The calculations used r2SCAN in the unnamed plane-wave code and cover 8 point defects in crystals that contain aluminium. For each, the table gives the gap between filled and empty levels and change in volume per atom.

| crystal | crystal structure | defect | gap between filled and empty levels (eV) | change in volume (%) |
|---|---|---|---|---|
| AlN | wurtzite | Cl-doped, cell of 72 atoms | 0.017 | 2.38 |
| NbAlO4 | C2/m | Sn-doped, cell of 36 atoms | 0.340 | 3.21 |
| AlGa2In3N6 | Cm | Si-doped, cell of 36 atoms | 0.000 | -0.61 |
| MnAlO3 | P-1 | Sn-doped, cell of 30 atoms | 0.234 | 2.52 |
| AlGa3In2N6 | P3m1 | O-doped, cell of 36 atoms | 0.000 | 0.71 |
| Al6InSb7 | R3m | 14.3% Si | 0.000 | -3.25 |
| Al2TeC | R3m | Cd-doped, cell of 64 atoms | 0.000 | 0.33 |
| YAlO3 | Pnma | Ga-doped, cell of 40 atoms | 6.302 | 1.05 |

A larger change in volume per atom generally goes with a larger gap between filled and empty levels, although not in every case. Sn-doped MnAlO3 and Ga-doped YAlO3 run against this tendency. Sn-doped MnAlO3 has the larger change in volume per atom of the two (2.52 % against 1.05 %), yet its gap between filled and empty levels is smaller (0.234 eV against 6.302 eV).